The effective electron mass and minimum optical phonon frequency of crystals of space group R3m

None of the numbers in this table were measured. They are the effective electron mass and minimum optical phonon frequency of 9 crystals of space group R3m, computed with r2SCAN in VASP 6.6.1. The mean atomic mass in the table is not a result of the calculations. It follows directly from the chemical formula.

<table>
<tr><th>crystal</th><th>electron mass (mₑ)</th><th>min. optical phonon at Γ (cm⁻¹)</th><th>mean atomic mass (u)</th></tr>
<tr><td>KBrO3</td><td>0.658</td><td>99</td><td>33</td></tr>
<tr><td>K4CdAsP</td><td>0.272</td><td>43</td><td>54</td></tr>
<tr><td>GaBAsP</td><td>0.310</td><td>108</td><td>47</td></tr>
<tr><td>RbBrO3</td><td>0.744</td><td>79</td><td>43</td></tr>
<tr><td>AlTlAsP</td><td>0.047</td><td>52</td><td>84</td></tr>
<tr><td>KNbO3</td><td>0.781</td><td>187</td><td>36</td></tr>
<tr><td>Mg2AsBr</td><td>0.192</td><td>50</td><td>51</td></tr>
<tr><td>Al2Ga2Sb3As</td><td>0.128</td><td>40</td><td>79</td></tr>
<tr><td>CsBrO3</td><td>0.910</td><td>78</td><td>52</td></tr>
</table>

No crystal here exceeds KNbO3 in minimum optical phonon frequency, which reaches 187 cm⁻¹, and none falls below Al2Ga2Sb3As, at 40 cm⁻¹. There is a general tendency in the table for a higher minimum optical phonon frequency to go along with a lower mean atomic mass. The tendency does not hold everywhere. Compared with K4CdAsP, AlTlAsP has a higher minimum optical phonon frequency (52 cm⁻¹ against 43 cm⁻¹) but a higher mean atomic mass (84 u against 54 u). The 4 crystals that contain oxygen have a mean minimum optical phonon frequency of 111 cm⁻¹, while the rest average 59 cm⁻¹. Along KBrO3 99 cm⁻¹, RbBrO3 79 cm⁻¹, CsBrO3 78 cm⁻¹, which differ only in one element taken from successive rows of the same group, the minimum optical phonon frequency decreases throughout.

It is worth keeping in mind that such calculations cannot tell whether every one of these crystals can be produced. Some of them are known only from theory.